This table contains calculated band gap and mean nearest-neighbour distance for 10 crystals that contain zinc. Method: r2SCAN-L. Program: VASP.

```json
[
  {"crystal": "ZnBeS2 (I-42d)", "band gap (eV)": 3.45, "mean nearest-neighbour distance (Å)": 2.171},
  {"crystal": "ZnBeO2 (I-42d)", "band gap (eV)": 2.97, "mean nearest-neighbour distance (Å)": 1.742},
  {"crystal": "MgZnO2 (P-4m2)", "band gap (eV)": 2.20, "mean nearest-neighbour distance (Å)": 1.968},
  {"crystal": "MgZnO2 (P4/mmm)", "band gap (eV)": 1.92, "mean nearest-neighbour distance (Å)": 2.122},
  {"crystal": "ZnO (rock salt)", "band gap (eV)": 1.09, "mean nearest-neighbour distance (Å)": 2.149},
  {"crystal": "Zn3TeS2 (P3m1)", "band gap (eV)": 0.58, "mean nearest-neighbour distance (Å)": 2.379},
  {"crystal": "ZnGeAs2 (I-42d)", "band gap (eV)": 0.35, "mean nearest-neighbour distance (Å)": 2.456},
  {"crystal": "ZnS (rock salt)", "band gap (eV)": 0.00, "mean nearest-neighbour distance (Å)": 2.539},
  {"crystal": "Y3Mg2Zn (P-3m1)", "band gap (eV)": 0.00, "mean nearest-neighbour distance (Å)": 3.174},
  {"crystal": "MgScZn2 (Heusler)", "band gap (eV)": 0.00, "mean nearest-neighbour distance (Å)": 2.828}
]
```

Among the 4 crystals that contain oxygen, the band gap averages 2.04 eV. The other crystals average 0.73 eV. A larger band gap mostly goes with a smaller mean nearest-neighbour distance in this set. An exception is ZnBeS2: its band gap is larger than that of MgZnO2 (P-4m2) (3.45 eV against 2.20 eV), but its mean nearest-neighbour distance is larger (2.171 Å against 1.968 Å).